Table contents: density and lattice parameter a of 9 crystals with the rock-salt structure, from RPBE calculations performed with VASP 6.6.1.

```
crystal  density (g/cm³)  a (Å)
CdSe                6.45   5.82
LiCl                1.94   5.25
AlCl                1.71   6.23
NbCu                7.55   5.16
TaN                14.78   4.44
ZrCu                6.45   5.42
CaO                 3.17   4.90
YSb                 5.70   6.26
InHg                8.37   6.30
```

Within this table, density does not follow lattice parameter a in any evident way. Despite similar lattice parameter a (6.23 Å for AlCl, 6.30 Å for InHg), the density differs markedly: 1.71 g/cm³ against 8.37 g/cm³.